**Calculated maximum atomic spin moment and maximum gap near the Fermi level of point defects in crystals that contain nitrogen**

Calculations with vdW-DF-cx, run in SIESTA, supply the maximum atomic spin moment and maximum gap near the Fermi level of the 11 point defects in crystals that contain nitrogen in the table. The crystal structures rest on a relaxation with PBEsol, carried out before the present calculations.

| crystal | crystal structure | defect | max. spin moment of an atom (μB) | max. gap near the Fermi level (eV) |
|---|---|---|---|---|
| Si3Ge3N8 | R3 | Si vacancy, cell of 27 atoms | 0.61 | 1.97 |
| SiGeSnN4 | Pm | 12.5% C | 0.57 | 0.58 |
| GaN | wurtzite | Ga vacancy, cell of 35 atoms | 0.56 | 1.46 |
| Ge3Sn3N8 | R3 | C-doped, cell of 28 atoms | 0.54 | 0.39 |
| AlN | wurtzite | 5.56% C, −0.5% biaxial strain in the (0001) plane | 0.51 | 3.81 |
| ScAl2GaN4 | Pm | C-doped, +3% biaxial strain in the (010) plane, cell of 32 atoms | 0.49 | 2.10 |
| Al3NO3 | R-3m | N vacancy, cell of 55 atoms | 0.36 | 2.82 |
| Ge2SnN4 | Imma | 6.25% C | 0.34 | 0.26 |
| Si3N4 | P6_3/m | N vacancy (site 1 of 2), cell of 27 atoms | 0.20 | 2.25 |
| KLiSnN2 | P-4m2 | Ga-doped, cell of 30 atoms | 0.15 | 0.58 |
| NaLi3H8N4 | I-4 | Li vacancy (4-fold site), cell of 31 atoms | 0.14 | 2.66 |

We find no clear connection between the maximum gap near the Fermi level and the maximum atomic spin moment among these crystals. At the top of the range in maximum gap near the Fermi level stands AlN with 5.56% C with 3.81 eV. At the bottom stands Ge2SnN4 with 6.25% C with 0.26 eV.